The table lists the calculated volume per atom and elastic constant C12 of 12 crystals of space group P4mm. All values were obtained with SevenNet-l3i5 in SevenNet.

```
crystal       volume per atom (Å³)  C12 (GPa)
Fe3NiPtRu                   12.710     248.42
Ti3NbCN3                    10.141     228.55
Co3Ni3Pt2                   12.086     211.05
CoNiPtRu3                   13.370     190.65
Ti2Al5Co2Rh5                13.481     179.34
Ti2Al5Cu2Rh5                13.943     175.41
AlCuIrRu                    13.539     166.71
MoTeO6                      14.292     166.36
Ni3PtSi2Ge2                 13.335     143.82
SrTaNO2                     13.716     103.79
SrZrNi4Si4                  14.847      61.55
Sr2Cu2SeSF2                 17.911      30.27
```

As a tendency, the crystals with the higher elastic constants C12 have the smaller volumes per atom. Ti2Al5Cu2Rh5 and Ni3PtSi2Ge2 depart from this tendency. The elastic constant C12 of Ti2Al5Cu2Rh5 is higher (175.41 GPa against 143.82 GPa), but its volume per atom is larger (13.943 Å³ against 13.335 Å³). Sr2Cu2SeSF2 shows the largest volume per atom in the table, 17.911 Å³. The smallest volume per atom, 10.141 Å³, belongs to Ti3NbCN3. Not all of these crystals are necessarily possible to make. Calculations of this type cannot decide that, and some exist only on paper.